I calculated the density and shear modulus for 14 crystals of space group P1 with PET-OMat-S, using UPET, and list the results below.

```
crystal         density (g/cm³)  shear modulus (GPa)
Sc2Al2GaInN6              5.412                101.3
SiSnC8                    4.852                199.6
Ni4BiAs3P4                6.970                 52.3
La12Mg2InPb               6.210                 13.8
Mg3Si2Ge2SnN8             4.311                 78.2
Li2AlGaTe2Se2             4.013                 15.3
Fe4Sb3AsS4                6.801                 86.8
Mg4HfSi2SnN8              4.669                 76.9
HfMn3Fe3Si4Ge2            7.578                 99.7
La2AuPt3SiSn3            10.513                 20.2
Ag4SiGeS6                 4.499                 15.6
Li2CuWMoO8                5.532                 45.2
MgW2P2O10                 5.169                 44.5
MgZnCd2TeS3               4.289                 19.2
```

There is no evident tendency linking shear modulus and density among these entries. Of all entries, La2AuPt3SiSn3 shows the highest density (10.513 g/cm³) and Li2AlGaTe2Se2 the lowest (4.013 g/cm³).